Point defects in crystals that contain rhodium, with calculated maximum atomic spin moment, substitution energy and distance to the site's neighbours

Calculated data: maximum atomic spin moment, substitution energy and distance to the site's neighbours of 7 point defects in crystals that contain rhodium. Method: r2SCAN. Program: unnamed code.

```
crystal,crystal structure,defect,max. spin moment of an atom (μB),substitution energy (eV),mean distance to neighbours (Å)
MgRh2O4,spinel,"Cu-doped, cell of 56 atoms",0.3,4.528,2.0305
TaAl5Rh4,P4/mmm,"Co-doped, cell of 40 atoms",2.1,2.209,2.5865
Rh3Si2,P-3m1,"Fe-doped, cell of 30 atoms",2.0,1.424,2.6354
MnAl2FeRh4,P4/mmm,"Co-doped, cell of 32 atoms",3.9,1.199,2.5919
CrRh3,Cu3Au type,"Fe-doped, cell of 32 atoms",3.3,0.311,2.6813
CuRh2Si,Heusler,"Ni-doped, cell of 32 atoms",1.0,0.284,2.5072
Rh,fcc,"Gd-doped, cell of 27 atoms",7.0,-0.466,2.7473
```

The largest distance to the site's neighbours is that of Gd-doped Rh, at 2.7473 Å. The smallest distance to the site's neighbours is that of Cu-doped MgRh2O4, at 2.0305 Å. A larger maximum atomic spin moment mostly goes with a larger distance to the site's neighbours in this table. Compare Co-doped TaAl5Rh4 with Fe-doped Rh3Si2. Co-doped TaAl5Rh4 has the larger maximum atomic spin moment (2.1 μB against 2.0 μB), but its distance to the site's neighbours is smaller (2.5865 Å against 2.6354 Å).

Defect energies are for neutral defects, with atoms exchanged with the pure elements.